We calculated the outward shift of the neighbours, defect formation energy and maximum shift of a host atom of 18 point defects in crystals that contain aluminium with PBE, using GPAW 26.7.0. The results are summarized in the table.

| crystal | crystal structure | defect | mean outward shift of neighbours (Å) | defect formation energy (eV) | max. shift of a host atom (Å) |
|---|---|---|---|---|---|
| Al10WMo | P312 | Mo-on-Al antisite (site 5 of 5), cell of 36 atoms | -0.019 | 0.9 | 0.0 |
| AlPtMo6 | Pm-3 | Al vacancy, cell of 31 atoms | -0.035 | 3.8 | 0.0 |
| HfAl | P4/mmm | Al vacancy, cell of 31 atoms | 0.002 | 2.5 | 0.1 |
| AlF3 | Cmcm | F vacancy (site 4 of 4), cell of 23 atoms | -0.024 | 6.7 | 0.1 |
| NbAl6Mo | P4/mmm | Al vacancy (next to 8 Al and 4 Nb), cell of 31 atoms | -0.046 | 1.1 | 0.1 |
| Al3As2P | C222 | Al-on-As antisite (site 1 of 3), cell of 24 atoms | 0.097 | 3.5 | 0.1 |
| NaAlGe | P4/nmm | Na vacancy, cell of 23 atoms | -0.052 | 0.8 | 0.1 |
| Na2Al2SiGe | P4mm | Na vacancy (next to 4 Al, 1 Ge, 4 Na and 4 Si), cell of 23 atoms | -0.052 | 0.8 | 0.1 |
| Mn2Al2GaGe | P4mm | Mn vacancy, cell of 23 atoms | -0.029 | 1.4 | 0.1 |
| Al3InP4 | Amm2 | P-on-In antisite, cell of 32 atoms | -0.103 | 2.0 | 0.2 |
| AlGa2Bi3 | P3m1 | Bi-on-Ga antisite (site 2 of 2), cell of 24 atoms | 0.278 | 1.0 | 0.3 |
| Al3Ga3SbAs5 | P3m1 | Al vacancy (site 2 of 3), cell of 35 atoms | -0.204 | 3.6 | 0.3 |
| GaAlP2 | R3m | P vacancy (next to 3 Ga and 1 P), cell of 27 atoms | -0.096 | 2.3 | 0.4 |
| AlWBi | I4mm | Al vacancy, cell of 26 atoms | -0.012 | 0.9 | 0.4 |
| Cr4AlCuS8 | F-43m | S vacancy (next to 3 Cr and 1 Cu), cell of 27 atoms | 0.205 | 3.0 | 0.5 |
| AlInAsP | R3m | Al vacancy, cell of 27 atoms | -0.111 | 3.9 | 0.6 |
| Al2GaAs2P | P3m1 | As vacancy (next to 3 Al and 1 Ga), cell of 23 atoms | -0.167 | 3.6 | 0.6 |
| Al2SeS | Pmn2_1 | Al vacancy (next to 1 Al and 3 S), cell of 31 atoms | 0.143 | 2.9 | 0.8 |

At 0.278 Å, the outward shift of the neighbours of the Bi-on-Ga antisite in AlGa2Bi3 is the largest in the set. At the other end is the Al vacancy in Al3Ga3SbAs5, with -0.204 Å. In this table, the outward shift of the neighbours and the defect formation energy show no clear relation to each other. The defects here carry no charge, and the energies assume exchange of atoms with the pure elements.